**Calculated minimum direct gaps of crystals that contain antimony**

Calculations with PBE+D3 in SIESTA 5.4.2 provided the minimum direct gaps for the 9 crystals that contain antimony in the following table. With PBE+D3(BJ), the crystal structures had been relaxed prior to the calculations reported here. The mean atomic mass is not a result of the calculations but follows directly from the formula.

| crystal | minimum direct gap (eV) | mean atomic mass (u) |
|---|---|---|
| Sb2Se3 (Pnma) | 0.88 | 96.09 |
| SbAsTe2S (R3m) | 0.31 | 96.79 |
| BiSb3Te3Se3 (Pm) | 0.24 | 119.40 |
| Bi2Sb2Te3Se3 (R3m) | 0.22 | 128.12 |
| BiSbTe2Se (Pm) | 0.15 | 132.98 |
| Bi5SbTe5Se4 (Cm) | 0.21 | 141.37 |
| Bi4Sb2Te9 (C2/m) | 0.18 | 148.52 |
| Bi5SbTe8Se (Cm) | 0.18 | 151.10 |
| Bi3SbTe6 (R3m) | 0.19 | 151.43 |

Across the table, mean atomic mass and minimum direct gap tend to move in opposite directions: where the mean atomic mass is higher, the minimum direct gap is mostly smaller. One case against the tendency: Bi3SbTe6, with a higher mean atomic mass than BiSbTe2Se (151.43 u against 132.98 u), has a minimum direct gap of 0.19 eV, which is larger than the 0.15 eV of BiSbTe2Se. A close match in mean atomic mass does not mean a close match in minimum direct gap: Sb2Se3 and SbAsTe2S have 96.09 u and 96.79 u, but 0.88 eV and 0.31 eV.